The following table gives calculated values for 19 crystals that contain carbon: the volume per atom, formation energy and density, obtained with r2SCAN in VASP. Unlike the other columns, the mean atomic mass comes from the formula alone and was not calculated.

```
crystal,structure,volume per atom (Å³),formation energy (eV/atom),density (g/cm³),mean atomic mass (u)
TiTa2MoC2,P3m1,13.25,-0.61,11.06,88
Ta5SiC6,P31m,12.60,-0.36,11.03,84
Ta3P2C,Amm2,15.82,-0.31,10.79,103
TaNbCN,P-6,11.83,-0.84,10.52,75
Hf5P4C,I4/m,16.84,-1.28,10.14,103
Hf3Nb5C8,Amm2,11.65,-0.89,9.76,69
Nb5MoC3N3,P3m1,10.81,-0.81,8.17,53
Nb6AsC5,P-31m,12.31,-0.40,7.78,58
Ti3Al2Mo3C4,P-3m1,12.52,-0.61,5.90,44
Ge3Sn4C,P-43m,25.18,0.35,5.81,88
V2Ge2SnC,I-4m2,18.01,0.28,5.81,63
Zr6GeSnC6,R3m,17.64,-0.21,5.45,58
Si4Ge4SnC,R3m,20.54,0.30,4.31,53
Si5Ge2Sn2C,Cm,20.68,0.18,4.30,54
Ti2VSiC4,P3m1,11.96,-0.22,3.87,28
Si4GeC3,Amm2,12.60,0.16,3.64,28
Si8Ge5C,R3m,19.63,0.19,3.62,43
Si7GeC8,F-43m,10.52,-0.27,3.60,23
Si6SnC,P-42m,18.67,0.31,3.33,37
```

- Of the crystals in the table, Ge3Sn4C has the largest volume per atom (25.18 Å³) and Si7GeC8 has the smallest volume per atom (10.52 Å³).
- As a tendency, a larger volume per atom goes with a higher formation energy. A few crystals may depart from it.
- Compare Hf5P4C with Si7GeC8: the volume per atom is larger for Hf5P4C (16.84 Å³) than for Si7GeC8 (10.52 Å³), while the formation energy of Hf5P4C (−1.28 eV/atom) is lower than that of Si7GeC8 (−0.27 eV/atom). This is an exception to the tendency.
- The tendency is broken once more by TiTa2MoC2 and Ti2VSiC4. For TiTa2MoC2 we find a volume per atom of 13.25 Å³, and for Ti2VSiC4 one of 11.96 Å³, so TiTa2MoC2 has the larger volume per atom. Its formation energy, however, is −0.61 eV/atom and therefore lower than the −0.22 eV/atom found for Ti2VSiC4.
- The 6 crystals that contain tin have a mean volume per atom of 20.12 Å³. For the others, the mean is 13.26 Å³.